# The distance to the site's neighbours, maximum gap near the Fermi level and change in volume per atom of point defects in crystals that contain oxygen

We calculated the distance to the site's neighbours, maximum gap near the Fermi level and change in volume per atom of 15 point defects in crystals that contain oxygen. The calculations used PBEsol and were run in Quantum ESPRESSO 7.5.

| crystal | crystal structure | defect | mean distance to neighbours (Å) | max. gap near the Fermi level (eV) | change in volume (%) |
|---|---|---|---|---|---|
| RbNaH2O2 | Pm | Ag-doped, cell of 36 atoms | 2.1605 | 2.5 | -5.245 |
| NaNbO3 | R3c | 12.5% Zn | 2.2611 | 2.4 | -2.237 |
| BaTiO3 | R3m | V-doped, cell of 35 atoms | 1.8583 | 1.7 | -1.385 |
| Ta2O5 | Cmmm | 12.5% W | 1.9496 | 1.5 | -0.575 |
| Ta2NbVO10 | Pm | 10% N | 1.8631 | 1.1 | 0.097 |
| Sr2ZrTiO6 | I4/m | 10% La | 2.7820 | 2.9 | 0.135 |
| Mg2ZnO3 | P-3m1 | N-doped, +3% biaxial strain in the (0001) plane, cell of 24 atoms | 2.1396 | 2.2 | 0.414 |
| ZrHfO4 | I-4m2 | 5% F | 2.2217 | 4.2 | 0.671 |
| ZrTiO4 | I-4m2 | Nb-doped, −1% biaxial strain in the (001) plane, cell of 30 atoms | 1.9883 | 2.7 | 1.051 |
| Si3GeO8 | C2/m | 11.1% Al | 1.8722 | 3.9 | 1.296 |
| TiSiO4 | P2 | Nb-doped, cell of 36 atoms | 1.8740 | 3.8 | 2.140 |
| SrTiO3 | cubic perovskite | 14.3% In | 2.0893 | 2.4 | 3.274 |
| AlGaIn2O4 | P-3m1 | Sn-doped, cell of 32 atoms | 2.0549 | 0.4 | 3.982 |
| LaSc3B4O12 | R32 | 25% Ge | 1.7650 | 2.3 | 4.395 |
| ZnO | zinc blende | 12.5% Cl | 2.3446 | 0.6 | 8.484 |

Here the maximum gap near the Fermi level and the change in volume per atom seem unrelated. Neither tracks the other in a clear way. At the top of the range in change in volume per atom is ZnO with 12.5% Cl, with 8.484 %. At the bottom is Ag-doped RbNaH2O2, with -5.245 %.